Calculated density of states near the Fermi level and mean nearest-neighbour distance of crystals that contain germanium

For each of the 18 crystals that contain germanium below, the density of states near the Fermi level and mean nearest-neighbour distance were calculated with PBE, using SIESTA 5.4.2.

| crystal | structure | DOS within 0.2 eV of the Fermi level (states/eV per atom) | mean nearest-neighbour distance (Å) |
|---|---|---|---|
| ZrTi3Si2Ge2 | Pm | 0.3 | 2.57 |
| Ni3Pd3Si2Ge | P-6 | 0.3 | 2.41 |
| ScGe | Cmcm | 0.5 | 2.71 |
| HfTi3Si3Ge | Pm | 0.3 | 2.55 |
| Li2CdGe | Heusler | 0.3 | 2.78 |
| VSiGe | F222 | 0.6 | 2.54 |
| CoNi3SiGe3 | Pm | 0.3 | 2.34 |
| NiPtSiGe | P4mm | 0.3 | 2.49 |
| Zn2AuIrGe2 | R3m | 0.4 | 2.57 |
| TaGe | I4_1md | 0.9 | 2.63 |
| Hf2GeSn | R3m | 0.6 | 2.78 |
| GeSn3 | P-4m2 | 0.1 | 2.77 |
| Ge2Sn3C | I-4m2 | 0.2 | 2.51 |
| NiIrSiGe | Pmc2_1 | 0.4 | 2.38 |
| Pd2SiGe | P2_1/m | 0.3 | 2.49 |
| RhGe | zinc blende | 0.4 | 2.40 |
| CaGe2 | R-3m | 0.2 | 2.77 |
| Zn2NiAuGe2 | R3m | 0.4 | 2.46 |

No clear trend links the mean nearest-neighbour distance to the density of states near the Fermi level among these crystals.